**Computed elastic constant C13, elastic constant C11, elastic constant C12 and mean nearest-neighbour distance: crystals of space group P4/mmm that contain tin**

For 9 crystals of space group P4/mmm that contain tin, the elastic constant C13, elastic constant C11, elastic constant C12 and mean nearest-neighbour distance were calculated with SevenNet-0. The calculations were run in SevenNet 0.13.0, and the results are collected in the table.

| crystal | C13 (GPa) | C11 (GPa) | C12 (GPa) | mean nearest-neighbour distance (Å) |
|---|---|---|---|---|
| Mn6InSnC2 | 130.1 | 224.2 | 150.76 | 2.12 |
| GaFe6Sn | 129.0 | 207.5 | 125.42 | 2.57 |
| Ca2TiSnO6 | 87.9 | 279.5 | 120.98 | 2.13 |
| CaSn2PbO6 | 85.0 | 284.7 | 85.65 | 2.21 |
| Ba3TaSn2O9 | 54.7 | 239.2 | 68.60 | 2.24 |
| Sr2TaSnO6 | 61.8 | 284.3 | 58.70 | 2.21 |
| LaLuSn6 | 51.6 | 58.2 | 56.56 | 3.31 |
| CeLuSn6 | 61.2 | 73.3 | 52.63 | 3.27 |
| SnPb3Se4 | 13.2 | 65.6 | 45.90 | 3.07 |

- The largest mean nearest-neighbour distance in the table is found for LaLuSn6 (3.31 Å), the smallest for Mn6InSnC2 (2.12 Å).
- When the crystals are compared by elastic constant C11, those with the higher values are mostly found to have a smaller mean nearest-neighbour distance.
- CaSn2PbO6 and Mn6InSnC2 go against this. Although the elastic constant C11 of CaSn2PbO6 (284.7 GPa) is higher than that of Mn6InSnC2 (224.2 GPa), a larger mean nearest-neighbour distance is obtained for CaSn2PbO6: 2.21 Å against 2.12 Å.

These results do not indicate which of the crystals can be made. Some of them have so far existed only on paper.